Survey of volume per atom and density in crystals that contain calcium

For this screening we calculated the volume per atom and density of 17 crystals that contain calcium using PBE as implemented in VASP, and the results are collected in the table. One column, the mean atomic mass, is simply worked out from the formula rather than calculated. With PBE, volumes are usually a bit larger than measured, so the densities here are likely a bit low.

| crystal | structure | mean atomic mass (u) | volume per atom (Å³) | density (g/cm³) |
|---|---|---|---|---|
| CaO3 | Cu3Au type | 22.02 | 11.7 | 3.14 |
| CaB2 | P2/m | 20.57 | 12.2 | 2.79 |
| Ca2H5 | F222 | 12.17 | 13.0 | 1.56 |
| BaCaSn4O8 | P-31m | 55.73 | 16.4 | 5.64 |
| CaPd3 | I4/mmm | 89.83 | 17.8 | 8.40 |
| CaS3 | I4/mmm | 34.06 | 19.6 | 2.88 |
| CaS | I4/mmm | 36.07 | 22.5 | 2.67 |
| Ca3TiN | Pm-3m | 36.42 | 24.3 | 2.49 |
| Ca2Be | P6/mmm | 29.72 | 25.6 | 1.93 |
| Ca2Ge3 | P-3m1 | 59.61 | 25.7 | 3.85 |
| CaDyAs3 | cubic perovskite | 85.47 | 28.1 | 5.06 |
| CaZr | WC type | 65.65 | 28.3 | 3.85 |
| BaCa2P2 | P-3m1 | 55.89 | 31.0 | 2.99 |
| Ca2Ge3 | I4_132 | 59.61 | 32.4 | 3.05 |
| CaAu4 | Cmmm | 165.59 | 32.8 | 8.38 |
| CaPb2 | R-3m | 151.49 | 34.9 | 7.21 |
| Ca3Y3Au | Pm-3m | 83.42 | 35.9 | 3.86 |

The density and the mean atomic mass follow each other fairly well. A higher density usually means a higher mean atomic mass. Not every crystal fits, though. CaO3 has a density of 3.14 g/cm³ against 2.49 g/cm³ for Ca3TiN, but its mean atomic mass, at 22.02 u, is lower than the 36.42 u of Ca3TiN.

Ca3TiN falls behind CaO3 in density because its atoms take up more space, 24.3 Å³ per atom compared with 11.7 Å³. That more than makes up for their greater mass. CaPd3 stands out with the highest density in the table (8.40 g/cm³), and Ca2H5 has the lowest density (1.56 g/cm³). Take CaPd3 and CaAu4. Their density is almost the same, 8.40 g/cm³ and 8.38 g/cm³, but the mean atomic mass comes out clearly different, 89.83 u and 165.59 u.